**Crystals of space group Cmcm: calculated maximum zone-centre phonon frequency without LO shift, formation energy and volume per atom**

Covered here: 6 crystals of space group Cmcm, each with its maximum zone-centre phonon frequency without LO shift, formation energy and volume per atom as calculated by PBEsol in the unnamed plane-wave code.

```
crystal  max. phonon at Γ, no LO shift (cm⁻¹)  formation energy (eV/atom)  volume per atom (Å³)
Ti2Nb                                     244                      0.0873                16.985
SrCuSeO                                   524                     -1.2948                19.714
SrCuSO                                    535                     -1.4024                18.375
TiSi2                                     466                     -0.6732                13.909
SrCuTeO                                   575                     -1.1042                22.281
TiNb2N3                                   693                     -1.4822                10.077
```

As a rule, though not always, the entries with a higher maximum zone-centre phonon frequency without LO shift show a lower formation energy. Consider SrCuTeO and SrCuSeO. Although the maximum zone-centre phonon frequency without LO shift of SrCuTeO is higher (575 cm⁻¹ against 524 cm⁻¹), its formation energy is higher: -1.1042 eV/atom against -1.2948 eV/atom.